## Computed minimum direct gap, ionisation energy and electron affinity of sheets that contain tin

Here we have 9 sheets that contain tin. Their minimum direct gap, ionisation energy and electron affinity were computed with r2SCAN, using GPAW. The crystal structures had been relaxed beforehand, using PBE+D3(BJ).

| crystal | form | minimum direct gap (eV) | ionisation energy (eV) | electron affinity (eV) |
|---|---|---|---|---|
| GeSnSe4 | 2 layers | 0.525 | 6.02 | 5.66 |
| HfSnSe4 | single layer | 1.390 | 6.10 | 5.19 |
| HfSn3Se8 | single layer | 0.955 | 6.11 | 5.79 |
| SnSe2 | turned 180°, Se over Se | 1.246 | 6.26 | 5.37 |
| PtSnSe2S2 | single layer | 1.741 | 6.27 | 4.83 |
| PtSnS4 | 2 layers | 1.590 | 6.39 | 4.95 |
| TiSnS4 | 2 layers | 0.973 | 6.67 | 6.40 |
| ZrSnS4 | single layer | 1.285 | 6.88 | 6.27 |
| SnS2 | 4 layers | 2.021 | 6.94 | 5.22 |

Of all entries, TiSnS4 has the largest electron affinity, at 6.40 eV, and PtSnSe2S2 the smallest, at 4.83 eV. The minimum direct gap and the electron affinity tend to move in opposite directions: where the minimum direct gap is larger, the electron affinity is mostly smaller. The tendency does not hold for TiSnS4 compared with GeSnSe4. Although the minimum direct gap of TiSnS4 is larger, at 0.973 eV against 0.525 eV, its electron affinity of 6.40 eV is larger than the 5.66 eV of GeSnSe4. Likewise, when we compare SnS2 with PtSnS4, we see a larger minimum direct gap for SnS2 (2.021 eV vs. 1.590 eV) together with a larger electron affinity (5.22 eV vs. 4.95 eV).